The table contains 7 crystals that contain oxygen together with their mean nearest-neighbour distance, band gap and density, which were calculated with PBE in VASP. The column with the mean atomic mass was added from the formulas and was not an output of the calculations.

| crystal | mean nearest-neighbour distance (Å) | band gap (eV) | density (g/cm³) | mean atomic mass (u) |
|---|---|---|---|---|
| ZrHf3O8 (I-42d) | 2.0678 | 4.24 | 7.3 | 62.89 |
| Li8SnO6 (R-3) | 1.9393 | 3.85 | 3.3 | 18.01 |
| Na2TeO3 (Pma2) | 2.0471 | 2.63 | 3.7 | 36.93 |
| RbZr2BiO6 (P4/mmm) | 2.2438 | 2.00 | 6.5 | 57.29 |
| Y2O3 (R-3m) | 2.0555 | 1.87 | 2.8 | 45.16 |
| SrCeNiO4 (I4mm) | 2.0591 | 0.00 | 6.3 | 50.06 |
| KAgO (half-Heusler) | 2.6578 | 0.00 | 4.7 | 54.32 |

I found that a larger mean nearest-neighbour distance usually went together with a higher mean atomic mass. This did not hold for KAgO and ZrHf3O8. The mean nearest-neighbour distance of KAgO was larger, 2.6578 Å against 2.0678 Å, yet its mean atomic mass was lower, 54.32 u against 62.89 u.

Volumes calculated with PBE are usually a little larger than measured values, so the resulting densities are a little too low.